Listed: 8 crystals of four elements, with their volume per atom and formation energy from PBEsol calculations in GPAW. No calculation is needed for the mean atomic mass, which follows from the formula.

```
crystal     structure  mean atomic mass (u)  volume per atom (Å³)  formation energy (eV/atom)
K4BeAsP           R3m                    39                 32.35                       -0.38
NaLaNb2O6      P4/mmm                    44                 12.69                       -2.80
SrSc2HfO6      P4/mmm                    45                 12.37                       -2.93
FeCo8Se3S5       I4mm                    54                 14.12                       -0.46
MgTiBi2O6         R-3                    59                 12.28                       -2.11
Ti4W3MoSi8         Pm                    66                 14.24                       -0.46
BaSn2PbO6        Amm2                    68                 13.87                       -1.87
NiCuAg4Sn2         Pm                    99                 16.49                        0.01
```

Range of the volume per atom: from 12.28 Å³ for MgTiBi2O6 to 32.35 Å³ for K4BeAsP. Crystals with a larger volume per atom mostly have a higher formation energy as well.

This does not hold for K4BeAsP and NiCuAg4Sn2. The volume per atom of K4BeAsP, 32.35 Å³, exceeds the 16.49 Å³ of NiCuAg4Sn2, but the formation energy of K4BeAsP is lower: -0.38 eV/atom against 0.01 eV/atom. Of the crystals, 4 contain oxygen. Their mean volume per atom is 12.80 Å³, against 19.30 Å³ for the others. The volume per atom of FeCo8Se3S5, 14.12 Å³, is close to that of BaSn2PbO6, 13.87 Å³. Their formation energies, -0.46 eV/atom and -1.87 eV/atom, are not.